## Crystals of space group P-62m: density and volume per atom

Values for density and volume per atom of 12 crystals of space group P-62m come from PBE calculations run in VASP 6.6.1.

| crystal | density (g/cm³) | volume per atom (Å³) |
|---|---|---|
| Lu3TlSe5 | 7.15 | 29.01 |
| MoTe5 | 6.17 | 32.93 |
| B2Te3 | 6.10 | 22.02 |
| BAs5 | 5.79 | 18.43 |
| GaS5 | 3.62 | 17.60 |
| Si3C2 | 3.33 | 10.79 |
| Ga2BAs3 | 3.31 | 31.31 |
| P5C | 3.30 | 14.00 |
| Si5C | 3.27 | 12.90 |
| Ti3Al | 3.24 | 21.83 |
| Mg2Si3N3 | 2.96 | 12.27 |
| Cs2H3 | 2.27 | 39.37 |

In this set, the volume per atom shows no clear trend with the density. Density is the mean atomic mass divided by the volume per atom. With mass in u and volume in Å³, multiply by 1.6605 to get g/cm³.

Averaged over the 3 crystals that contain silicon, the volume per atom is 11.99 Å³, against 25.17 Å³ for the rest. The density of Ga2BAs3 and Si5C is nearly the same, 3.31 g/cm³ vs 3.27 g/cm³, while the volume per atom is 31.31 Å³ vs 12.90 Å³. Volumes calculated with PBE are usually a little above measured ones, so densities end up a little low.